Computed elastic constant C11, elastic constant C12 and volume per atom for crystals with the Heusler structure

Listed below are the elastic constant C11, elastic constant C12 and volume per atom of 13 crystals with the Heusler structure, as calculated with PET-OMat-S in UPET 0.3.1.

```
crystal  C11 (GPa)  C12 (GPa)  volume per atom (Å³)
Li2AgBi       28.3       37.0                19.236
Li2CdPb       36.7       29.4                20.179
CaCdPd2       64.9       79.8                19.512
NaLi2P        69.6       24.4                15.215
TbGaAg2       81.0       72.3                20.045
Al2CuAg       84.3      107.3                14.960
FeNi2Sb      111.4      123.5                13.510
ScInPd2      136.5      109.1                17.863
Ni2CuAg      144.7      149.7                12.755
Cr2GaCo      176.3      149.4                12.620
Al2NiRu      251.1      143.1                12.771
MnFe2Si      384.3      215.3                10.854
Ta2VOs       390.2      166.6                15.915
```

The largest volume per atom in the table is found for Li2CdPb (20.179 Å³), and the smallest volume per atom for MnFe2Si (10.854 Å³). In most cases, the elastic constant C12 is lower where the volume per atom is larger.

One deviation is seen for CaCdPd2 compared with NaLi2P: the volume per atom is larger for CaCdPd2 (19.512 Å³) than for NaLi2P (15.215 Å³), whereas the elastic constant C12 of CaCdPd2 (79.8 GPa) is higher than that of NaLi2P (24.4 GPa). Likewise, the volume per atom of Ta2VOs is larger than that of FeNi2Sb (15.915 Å³ compared with 13.510 Å³), whereas its elastic constant C12 is higher (166.6 GPa against 123.5 GPa).